### Overview of the defect formation energy and maximum shift of a host atom of point defects in crystals that contain tellurium

I computed the defect formation energy and maximum shift of a host atom of 14 point defects in crystals that contain tellurium at the r2SCAN+rVV10 level with the unnamed code, and the table below summarizes the values.

| crystal | crystal structure | defect | defect formation energy (eV) | max. shift of a host atom (Å) |
|---|---|---|---|---|
| Mo4Te4Se3S | P3m1 | Mo-on-Se antisite (site 3 of 3), cell of 48 atoms | 5.09 | 0.088 |
| WMoTe3S | P3m1 | Te interstitial, cell of 25 atoms | 4.20 | 0.499 |
| Mo4Te7Se | Cm | Mo vacancy (site 4 of 4), cell of 23 atoms | 3.48 | 0.444 |
| ReMo3TeS7 | P3m1 | S vacancy (site 6 of 7), cell of 35 atoms | 3.28 | 0.080 |
| Mo2TeSeS2 | P3m1 | Se vacancy (site 2 of 2), cell of 35 atoms | 3.13 | 0.059 |
| Mo2Te3Se | P3m1 | Te vacancy (site 2 of 3), cell of 23 atoms | 2.98 | 0.057 |
| Mo4Te5S3 | Cm | Te vacancy (site 2 of 5), cell of 23 atoms | 2.80 | 0.084 |
| GeBiSbTe4 | R3m | Ge interstitial, cell of 29 atoms | 2.00 | 0.357 |
| ZrPtTeS3 | P3m1 | Te vacancy, cell of 23 atoms | 1.98 | 0.138 |
| Ga2In2TeSe3 | R3m | Ga interstitial, cell of 33 atoms | 1.48 | 0.326 |
| GeSnTeSe | Pm | Se-on-Ge antisite (next to 1 Se and 2 Te), cell of 32 atoms | 1.10 | 0.542 |
| Ge4Sb2Te7 | R-3m | Te-on-Sb antisite, cell of 52 atoms | 1.09 | 0.130 |
| Sn3Te4 | R-3m | Ne interstitial, cell of 29 atoms | 0.56 | 0.170 |
| GaInTeSe | – | Se-on-Te antisite, sheet, cell of 36 atoms | -0.72 | 0.044 |

The defect formation energies show no clear dependence on the maximum shifts of a host atom in this table. The 3 crystals that contain germanium have a mean maximum shift of a host atom of 0.343 Å, compared with 0.181 Å for the others. The defects are neutral, and their energies are for atoms exchanged with the pure elements.